I calculated the band gaps of 6 crystals of space group P2/m that contain nitrogen with WC in FLEUR and list the results in the table below. The structures used here had been relaxed beforehand with r2SCAN, a different method. The column of mean atomic masses reflects only the composition given by each formula, not the calculations.

```
crystal     band gap (eV)  mean atomic mass (u)
Sc2AlInN4             1.3                 35.97
ScAl2InN4             1.8                 33.72
YScIn2N4              1.7                 52.44
Zr2CrMo5N8            0.0                 51.64
TiTa2NbN4             0.0                 69.84
ZrHfTiN3              0.0                 59.93
```

Crystals with a higher mean atomic mass tend to have a smaller band gap. Compare YScIn2N4 and Sc2AlInN4. The mean atomic mass of YScIn2N4 is higher (52.44 u against 35.97 u), but its band gap is larger (1.7 eV against 1.3 eV), contrary to the tendency. The 3 crystals that contain indium have a mean band gap of 1.6 eV, against 0.0 eV for the rest. YScIn2N4 and Zr2CrMo5N8 have nearly the same mean atomic mass (52.44 u and 51.64 u) but clearly different band gaps (1.7 eV and 0.0 eV).

Whether all of these crystals can actually be made is not addressed by the calculations, and some of them exist only on paper.